Results for crystals that contain oxygen: effective hole mass, band gap and density

Listed below are 10 crystals that contain oxygen together with their effective hole mass, band gap and density. These values were obtained from revPBE+D3(BJ) calculations in CP2K 2026.2.

| crystal | structure | hole mass (mₑ) | band gap (eV) | density (g/cm³) |
|---|---|---|---|---|
| SiO2 | rutile | 1.3 | 5.4 | 4.250 |
| KAlGeO4 | P6_3 | 2.3 | 3.9 | 3.112 |
| Si2SnO6 | C2 | 2.8 | 3.4 | 3.723 |
| Ge2N2O | Cmc2_1 | 1.8 | 2.8 | 4.590 |
| PbO | Pbcm | 1.9 | 1.9 | 9.668 |
| Ca12BiSb3P2O3 | Fmm2 | 0.3 | 1.0 | 3.873 |
| CaPbO2 | Pmma | 0.3 | 1.0 | 7.181 |
| RbNaO | P4/nmm | 2.9 | 0.9 | 3.045 |
| Ca12Bi2Sb3PO3 | Fmm2 | 0.3 | 0.9 | 4.331 |
| RbAgO | P4/nmm | 3.2 | 0.4 | 4.466 |

Of the crystals in the table, SiO2 has the largest band gap, at 5.4 eV, and RbAgO has the smallest, at 0.4 eV. No clear relation between band gap and density is apparent in this table. Averaged over the 3 crystals that contain calcium, the band gap is 1.0 eV. For the others, the average is 2.7 eV.

Calculations of this kind do not establish whether all of these crystals can be made, and some of them exist only on paper.